# Crystals of space group C2/m that contain oxygen: calculated band gap and density

This table gives band gap and density for 6 crystals of space group C2/m that contain oxygen. The values are not measured. They were calculated with rVV10, using VASP 6.6.1. The mean atomic mass in the table is not a result of the calculations. It follows directly from the chemical formula.

| crystal | mean atomic mass (u) | band gap (eV) | density (g/cm³) |
|---|---|---|---|
| Ga2O3 | 37.5 | 1.709 | 5.6 |
| Li5TaO5 | 26.9 | 3.677 | 4.5 |
| CoH2O2 | 18.6 | 0.345 | 3.8 |
| NiH2O2 | 18.5 | 1.094 | 3.9 |
| MnH2O2 | 17.8 | 0.714 | 3.3 |
| O | 16.0 | 1.085 | 1.6 |

- Of all crystals in the table, Ga2O3 has the highest density and O the lowest.
- The mean atomic mass and the density tend to rise together: a higher mean atomic mass usually goes with a higher density.
- Compare CoH2O2 and NiH2O2. CoH2O2 has the higher mean atomic mass, 18.6 u against 18.5 u. Its density, however, is lower: 3.8 g/cm³ against 3.9 g/cm³.
- Mean atomic mass in u, divided by volume per atom in Å³, and multiplied by 1.6605, gives the density in g/cm³. This is all that density depends on.